The table lists 19 point defects in crystals that contain tellurium with their density of states near the Fermi level, change in volume per atom and distance to the site's neighbours, calculated with r2SCAN+D3(BJ) in VASP 6.6.1.

| crystal | crystal structure | defect | DOS within 0.4 eV of the Fermi level (states/eV per atom) | change in volume (%) | mean distance to neighbours (Å) |
|---|---|---|---|---|---|
| HfTe2 | CdI2 type | 11.1% Lu | 0.2 | 0.5 | 2.965 |
| ZrHfTe2S2 | Pm | 12.5% As | 0.2 | -0.3 | 2.604 |
| ZrHfTeSe3 | P3m1 | Sb-doped, cell of 24 atoms | 0.2 | -0.8 | 2.936 |
| W3MoTe6S2 | Pm | 8.33% Cl | 0.2 | -1.1 | 2.706 |
| HfSiTe | P4/nmm | Br-doped, cell of 24 atoms | 0.2 | -0.1 | 2.869 |
| HfTiTe2Se2 | Pm | As-doped, cell of 24 atoms | 0.2 | -1.6 | 2.570 |
| As2TeC2 | P-3m1 | I-doped, cell of 35 atoms | 0.2 | 0.5 | 2.413 |
| PtTeSe | C2/m | 12.5% In | 0.2 | 1.4 | 2.729 |
| Hf3Te4S2 | P3m1 | I-doped, cell of 36 atoms | 0.3 | -0.3 | 2.936 |
| Pt5Te2Se8 | P-3m1 | Br-doped, cell of 45 atoms | 0.3 | 1.1 | 2.734 |
| Pt3TeSe4S | Cm | Br-doped, cell of 27 atoms | 0.3 | 0.9 | 2.705 |
| TiSnTe2S2 | P3m1 | P-doped, cell of 24 atoms | 0.3 | -0.3 | 2.548 |
| Sn2TeS3 | P3m1 | Cl-doped, cell of 24 atoms | 0.3 | 1.5 | 2.787 |
| Ta2W2TeS7 | P3m1 | P-doped, cell of 36 atoms | 0.3 | -0.1 | 2.443 |
| PtTe2 | CdI2 type | Se-doped, cell of 27 atoms | 0.3 | -0.8 | 2.598 |
| TaMoTeS3 | P3m1 | P-doped, cell of 24 atoms | 0.4 | -0.1 | 2.457 |
| TaWTe2Se2 | P3m1 | As-doped, cell of 24 atoms | 0.4 | -1.2 | 2.577 |
| TiTe2 | CdI2 type | V-doped, cell of 27 atoms | 0.4 | -0.5 | 2.755 |
| Hf3Te2 | I4/mmm | 16.7% Ti | 0.6 | -2.0 | 3.046 |

Cl-doped Sn2TeS3 has the largest change in volume per atom in the table, 1.5 %, and Hf3Te2 with 16.7% Ti the smallest, -2.0 %. Sorting the crystals by change in volume per atom gives no clear pattern in their density of states near the Fermi level. A mean change in volume per atom of 0.7 % holds for the 4 crystals that contain platinum, against -0.4 % for the rest.